Crystals of four elements compared by bulk modulus, density and transverse speed of sound

For 15 crystals of four elements, the table gives bulk modulus, density and transverse speed of sound. Everything in it was computed with r2SCAN in the unnamed plane-wave code. The mean atomic mass is taken from the formula, not from any of the calculations.

| crystal | mean atomic mass (u) | bulk modulus (GPa) | density (g/cm³) | transverse speed of sound (km/s) |
|---|---|---|---|---|
| ZrTa2SiC4 (P3m1) | 66 | 186.9 | 8.053 | 2.8 |
| La2MnCdO6 (R-3) | 54 | 151.2 | 6.964 | 2.5 |
| BaSr3Sb2O (I4mm) | 94 | 39.7 | 4.875 | 2.3 |
| Al2In2As3P (Pm) | 67 | 69.1 | 4.513 | 2.9 |
| Mn2CdReGe2 (Cccm) | 92 | 111.3 | 8.605 | 2.6 |
| AlGaInAs3 (P6_3mc) | 73 | 67.1 | 4.898 | 2.8 |
| Sc2AlIn3N6 (Cm) | 45 | 152.4 | 5.302 | 3.3 |
| Ta3AgPtW3 (Pmmm) | 175 | 250.7 | 17.470 | 2.1 |
| SrTiNiAs2 (I-4m2) | 69 | 70.8 | 5.626 | 2.3 |
| Ta2VMoC2 (P3m1) | 89 | 261.7 | 11.577 | 3.4 |
| ZrTiNi2Ge2 (P-4m2) | 67 | 153.2 | 7.036 | 3.6 |
| Ba2ZrTiO6 (P4/mmm) | 51 | 169.2 | 6.141 | 4.2 |
| AgPtW3Mo3 (Pmmm) | 143 | 274.7 | 15.170 | 2.7 |
| LaLuAl2O6 (P-3m1) | 46 | 175.8 | 6.224 | 3.3 |
| ZrHf2TiN4 (I-4m2) | 69 | 273.6 | 10.158 | 4.1 |

Of all the crystals listed, AgPtW3Mo3 has the highest bulk modulus and BaSr3Sb2O the lowest bulk modulus: 274.7 GPa and 39.7 GPa, respectively. Going up in bulk modulus, the density mostly goes up as well: a higher bulk modulus tends to come with a higher density.

Ba2ZrTiO6 doesn't fit that tendency. Its bulk modulus is higher than that of Mn2CdReGe2 (169.2 GPa against 111.3 GPa), yet its density is lower (6.141 g/cm³ against 8.605 g/cm³). Split the table by whether the crystals contain arsenic: the 3 that do average 69.0 GPa in bulk modulus, the others 183.4 GPa. Keep in mind that calculations like these don't tell you whether all of these crystals can actually be made. Some of them exist only on paper.